For 12 crystals that contain magnesium I computed the minimum direct gap and effective electron mass using GLLB-SC as implemented in GPAW. The values are collected below. The geometries come from an earlier relaxation with PBEsol. The mean atomic mass is not a result of the calculations. It follows directly from the formula.

| crystal | structure | minimum direct gap (eV) | electron mass (mₑ) | mean atomic mass (u) |
|---|---|---|---|---|
| MgO | rock salt | 8.3 | 0.412 | 20 |
| MgS | P6_3mc | 6.3 | 0.306 | 28 |
| MgGeN2 | Pna2_1 | 4.7 | 0.285 | 31 |
| MgAl2C2 | P-3m1 | 4.4 | 0.390 | 20 |
| Mg4SiGeSn2N8 | P1 | 3.5 | 0.268 | 34 |
| MgZn2SeS2 | P3m1 | 3.3 | 0.202 | 50 |
| MgSiAs2 | Pna2_1 | 2.7 | 0.412 | 51 |
| Ca2MgHgI2N2 | Cmm2 | 2.5 | 0.396 | 73 |
| MgSnN2 | I-42d | 2.4 | 0.204 | 43 |
| MgCdTe2 | P3m1 | 2.4 | 0.144 | 98 |
| MgHgS2 | P3m1 | 1.9 | 0.167 | 72 |
| CaMg2Bi2 | P-3m1 | 1.4 | 0.071 | 101 |

On the whole, the minimum direct gap is larger where the effective electron mass is larger. Compare MgSiAs2 with MgGeN2: the first has the larger effective electron mass (0.412 mₑ against 0.285 mₑ) and still the smaller minimum direct gap (2.7 eV against 4.7 eV).